## Results for the electron affinity and ionisation energy of sheets that contain antimony

The table lists the electron affinity and ionisation energy of 17 sheets that contain antimony, calculated with LDA in CP2K.

\begin{tabular}{lrrr}
\hline
crystal & form & electron affinity (eV) & ionisation energy (eV) \\
\hline
Ge2Sb2S5 & single layer & 4.9 & 5.38 \\
Bi3SbTeSe5 & single layer & 5.1 & 5.75 \\
MnBiSbTe4 & single layer & 4.2 & 4.66 \\
InSbTe2Se & single layer & 5.0 & 5.52 \\
Bi5SbTe9 & single layer & 4.6 & 5.40 \\
SbAsTe2Se & single layer & 4.4 & 4.70 \\
Bi3SbTe3Se3 & single layer & 5.0 & 5.44 \\
Ge2Sb2Se5 & single layer & 4.7 & 5.21 \\
Bi2Sb4Te3Se6 & single layer & 4.8 & 5.52 \\
BiSbTe2Se & single layer & 4.6 & 5.30 \\
Bi3SbSe6 & single layer & 5.1 & 5.80 \\
Bi3SbTe6 & single layer & 4.6 & 5.39 \\
Bi2Sb2Se3S3 & single layer & 5.2 & 5.76 \\
BiSbSeS2 & single layer & 5.2 & 5.76 \\
ScSbTe2Se & single layer & 4.5 & 5.39 \\
BiSbS3 & 2 layers & 5.2 & 5.71 \\
PbSb2Te4 & single layer & 4.5 & 5.28 \\
\hline
\end{tabular}

In general, a larger electron affinity went together with a higher ionisation energy, although not in every case. The tendency did not hold for Ge2Sb2Se5 compared with ScSbTe2Se: with a larger electron affinity (4.7 eV against 4.5 eV), Ge2Sb2Se5 had a lower ionisation energy, 5.21 eV against 5.39 eV. Among these crystals, the ionisation energy was highest for Bi3SbSe6, with 5.80 eV, and lowest for MnBiSbTe4, with 4.66 eV. For the 4 crystals that contain sulfur, the mean ionisation energy came to 5.65 eV. For the remaining crystals it came to 5.34 eV.